All values in the table below are results of calculations with r2SCAN in GPAW 26.7.0. They give the distance to the site's neighbours, maximum gap near the Fermi level and change in volume per atom of 7 phosphorus-doped crystals.

```
crystal  crystal structure                     defect  mean distance to neighbours (Å)  max. gap near the Fermi level (eV)  change in volume (%)
SiC                 P6_3mc  P-doped, cell of 32 atoms                             2.17                                 1.1                 3.844
Na2PdC2              P-3m1  P-doped, cell of 30 atoms                             1.59                                 0.8                 3.905
ZnO            zinc blende  P-doped, cell of 32 atoms                             2.25                                 0.6                 3.520
Si2GeC               I-42d  P-doped, cell of 32 atoms                             2.33                                 0.6                -1.178
SiGe9                  I-4  P-doped, cell of 40 atoms                             2.43                                 0.4                 1.031
Be2C          antifluorite  P-doped, cell of 24 atoms                             2.09                                 0.8                 8.352
C                  diamond  P-doped, cell of 32 atoms                             1.72                                 3.9                 4.806
```

A larger distance to the site's neighbours goes, as a rule, with a smaller change in volume per atom. An exception is P-doped Be2C compared with P-doped Na2PdC2. Although P-doped Be2C has the larger distance to the site's neighbours, 2.09 Å against 1.59 Å, its change in volume per atom of 8.352 % is larger than the 3.905 % of P-doped Na2PdC2.